**Table of lattice parameter b and minimum optical phonon frequency, crystals of space group Pm that contain oxygen**

Here are lattice parameter b and minimum optical phonon frequency of 11 crystals of space group Pm that contain oxygen. Every number comes from a PET-MAD-S 1.6 calculation in UPET.

| crystal | b (Å) | min. optical phonon at Γ (cm⁻¹) |
|---|---|---|
| TaNbSb2O10 | 3.822 | -29.9 |
| TaNbAs2O10 | 3.708 | -146.6 |
| ZrMoO5 | 3.756 | -288.8 |
| HfWO5 | 3.783 | -136.9 |
| ZrWO5 | 3.778 | -145.7 |
| TaNb2VO10 | 3.775 | -175.6 |
| TaSbO5 | 3.824 | 59.8 |
| Ta3VO10 | 3.747 | -158.1 |
| TaNbP2O10 | 3.674 | -479.9 |
| WPbO5 | 3.785 | -198.0 |
| TiWO5 | 3.679 | -287.4 |

As a rule, lattice parameter b and minimum optical phonon frequency go up together here: a larger lattice parameter b mostly comes with a higher minimum optical phonon frequency. WPbO5 goes against this: its lattice parameter b is larger than that of TaNbAs2O10 (3.785 Å against 3.708 Å), yet its minimum optical phonon frequency is lower (-198.0 cm⁻¹ against -146.6 cm⁻¹).

Negative entries in the phonon table are imaginary frequencies, printed with a minus sign by convention. They mean the structure is not stable in this form.